**Computed minimum direct gap and electron affinity of films with (100) faces**

We report the minimum direct gap and electron affinity of 13 films with (100) faces. Each value was calculated with HSEsol, as implemented in VASP. The geometries entering these calculations had been relaxed with PBEsol.

| crystal | crystal structure | film | minimum direct gap (eV) | electron affinity (eV) |
|---|---|---|---|---|
| Al2AsP(100) | Pmn2_1 | 5.9 Å | 0.986 | 5.049 |
| Pb2SeS(100) | Pmn2_1 | 6.4 Å | 1.439 | 3.891 |
| AlGaInAs3(100) | Imm2 | 8.2 Å | 1.837 | 3.888 |
| SiGe(100) | Pmma | 7.9 Å, H-capped | 1.847 | 3.163 |
| YSc2InN4(100) | I-4m2 | 11.6 Å | 1.933 | 2.400 |
| Si2Sn(100) | I4_1/amd | 4.1 Å, H-capped | 2.004 | 3.164 |
| Si5Ge(100) | Imm2 | 5.8 Å, H-capped | 2.143 | 3.133 |
| GaInP2(100) | Pmn2_1 | 8.0 Å | 2.601 | 3.538 |
| AlPS4(100) | I-4 | 8.3 Å | 3.192 | 4.140 |
| ZrO2(100) | P4_2/nmc | 5.4 Å | 4.054 | 1.680 |
| TiO2(100) | I4_1/amd | 7.5 Å | 4.306 | 4.457 |
| SiGeO4(100) | P-42_1m | 4.3 Å | 5.020 | 5.037 |
| SiO2(100) | rutile | 14.7 Å | 6.479 | 3.508 |

Of the crystals in the table, Al2AsP(100) has the largest electron affinity (5.049 eV) and ZrO2(100) the smallest electron affinity (1.680 eV). Ordering the crystals by minimum direct gap does not produce a recognizable trend in the electron affinity.